### Crystals that contain tungsten: volume per atom and density

For 11 crystals that contain tungsten we calculated volume per atom and density with r2SCAN, using the unnamed code, and collected the results in the table. The mean atomic mass is not a result of the calculations. It follows directly from the formula.

| crystal | structure | volume per atom (Å³) | density (g/cm³) | mean atomic mass (u) |
|---|---|---|---|---|
| WMoO4 | P-42_1m | 11.10 | 8.6 | 57.30 |
| TaAl6W | Cmmm | 15.24 | 7.2 | 65.84 |
| W3Mo2N5 | Cm | 10.16 | 13.3 | 81.35 |
| WSiGe | P3_212 | 14.18 | 11.1 | 94.85 |
| Ta5W2C7 | R-3m | 10.90 | 14.8 | 96.89 |
| ZrWGe2 | P-6m2 | 18.52 | 9.4 | 105.08 |
| Nb3Al2W3 | R32 | 16.32 | 11.2 | 110.53 |
| Ti3W5 | Im-3m | 15.80 | 14.0 | 132.85 |
| TaCuW2 | F-43m | 15.51 | 16.4 | 153.04 |
| TaWMo | I4mm | 16.39 | 15.6 | 153.58 |
| Nb2PtIrW4 | Pm | 16.10 | 16.9 | 163.56 |

There is a tendency for the mean atomic mass to be higher in crystals whose volume per atom is larger. The tendency does not hold for TaAl6W and Ta5W2C7. The volume per atom of TaAl6W is larger, at 15.24 Å³ against 10.90 Å³, but its mean atomic mass is lower: 65.84 u against 96.89 u. We find a further exception in ZrWGe2 and TaCuW2. Here ZrWGe2 has the larger volume per atom, 18.52 Å³ versus 15.51 Å³, while its mean atomic mass of 105.08 u is lower than the value of 153.04 u for TaCuW2. A close match in volume per atom does not mean a close mean atomic mass: Nb3Al2W3 (16.32 Å³, 110.53 u) and TaWMo (16.39 Å³, 153.58 u) show this.